**Maximum gap near the Fermi level, maximum atomic spin moment and substitution energy in point defects in crystals that contain zirconium**

This table reports calculated maximum gap near the Fermi level, maximum atomic spin moment and substitution energy for 6 point defects in crystals that contain zirconium. The calculations used PBEsol in VASP.

```
crystal	crystal structure	defect	max. gap near the Fermi level (eV)	max. spin moment of an atom (μB)	substitution energy (eV)
ZrHf3O8	I-42m	V-doped, cell of 24 atoms	2.17	0.9	4.3
Zr3SiO8	Cmmm	Nb-doped, cell of 24 atoms	1.66	0.7	2.5
ZrO2	I4_1/amd	Nb-doped, cell of 30 atoms	3.50	0.5	3.3
Ba3ZrTi2O9	Cmm2	N-doped, cell of 30 atoms	1.16	0.5	5.1
Sr2ZrHfO6	I4/m	N-doped, cell of 40 atoms	3.12	0.4	5.7
Sr2ZrTiO6	I4/m	N-doped, cell of 40 atoms	2.08	0.4	5.5
```

Among the entries, the highest substitution energy belongs to N-doped Sr2ZrHfO6, at 5.7 eV, and the lowest to Nb-doped Zr3SiO8, at 2.5 eV. In most cases, the substitution energy is lower where the maximum atomic spin moment is larger. The tendency does not hold for V-doped ZrHf3O8 relative to Nb-doped Zr3SiO8: with 0.9 μB against 0.7 μB, V-doped ZrHf3O8 has the larger maximum atomic spin moment, but its substitution energy of 4.3 eV is higher than that of Nb-doped Zr3SiO8, 2.5 eV. The defects are neutral, and their energies refer to atoms exchanged with the pure elements.